**Crystals with the rutile structure: calculated volume per atom and lattice parameter c**

Below, 6 crystals with the rutile structure are listed together with their volume per atom and lattice parameter c, which were obtained from vdW-DF calculations in SIESTA.

| crystal | volume per atom (Å³) | c (Å) |
|---|---|---|
| ReO2 | 11.248 | 2.76 |
| NbO2 | 12.317 | 2.97 |
| IrO2 | 11.204 | 3.22 |
| WO2 | 11.563 | 2.74 |
| CaF2 | 16.568 | 3.64 |
| MgH2 | 10.540 | 3.04 |

No clear relation between the lattice parameter c and the volume per atom is seen in this table. The lattice parameter c ranges from 2.74 Å for WO2 to 3.64 Å for CaF2.